Volume per atom and minimum optical phonon frequency of crystals that contain nitrogen

For 17 crystals that contain nitrogen, the table gives volume per atom and minimum optical phonon frequency as calculated with PBEsol in the unnamed code.

```
crystal,volume per atom (Å³),min. optical phonon at Γ (cm⁻¹)
CuAgN (P-6m2),13.151,98.19
LiCSN (R3m),20.363,98.77
BeGeN2 (I-42d),9.185,256.00
RuMo3N4 (P-6m2),9.875,-194.37
Al4GaN5 (R3m),10.664,109.23
MnAg2N2 (P-3m1),11.527,-101.49
Sc4In3N7 (C2/m),11.756,115.17
AlB3As3N (P3m1),13.396,-233.32
HfNbV2N4 (P3m1),9.652,108.68
ZrMoN2 (P4/nmm),10.789,-177.95
Ga2PN (Pmn2_1),15.281,64.65
YSc3GaN5 (I4mm),11.608,-143.90
ZrSn2N4 (R3m),13.338,84.57
Ti3AlN2 (P6_3/mmc),11.665,83.95
Si2GeN4 (P1),11.130,143.36
GaAs2N3 (P3m1),15.642,-25.62
AlIn2P2N (P3m1),20.066,44.13
```

Looking at the volume per atom alone, the range runs from 9.185 Å³ for BeGeN2 to 20.363 Å³ for LiCSN. Across the table, the volume per atom and the minimum optical phonon frequency vary without a clear connection. For YSc3GaN5 and Ti3AlN2, similar values of volume per atom, 11.608 Å³ and 11.665 Å³, come with distinct values of minimum optical phonon frequency, -143.90 cm⁻¹ and 83.95 cm⁻¹.

Negative values in the table of phonon frequencies are to be read as imaginary frequencies, and they show that the structure is not stable in this form.